Crystals of four elements: maximum atomic spin moments

The values of maximum atomic spin moments in this table are calculated, not measured. They come from SCAN runs in GPAW for 8 crystals of four elements. All calculations start from structures that had been relaxed with PBEsol. The mean atomic mass is not a calculated result. It follows from the formula.

| crystal | max. spin moment of an atom (μB) | mean atomic mass (u) |
|---|---|---|
| Ba2FeMoO6 (Fm-3m) | 3.86 | 52.2 |
| MnAlFePt (F-43m) | 3.17 | 83.2 |
| CsRbMnH6 (F-43m) | 3.04 | 31.0 |
| CsKMnH6 (F-43m) | 3.04 | 25.9 |
| CsNaMnH6 (F-43m) | 3.03 | 24.1 |
| Sr2FeCuO6 (Fm-3m) | 2.51 | 39.1 |
| CoCu2SnS4 (I-42m) | 2.13 | 54.1 |
| RbKVF6 (F-43m) | 0.97 | 32.2 |

The maximum atomic spin moment ranges from 0.97 μB for RbKVF6 to 3.86 μB for Ba2FeMoO6. The mean atomic mass and the maximum atomic spin moment show no clear relation in this table. The 3 crystals that contain iron have a mean maximum atomic spin moment of 3.18 μB. The others have a mean of 2.44 μB.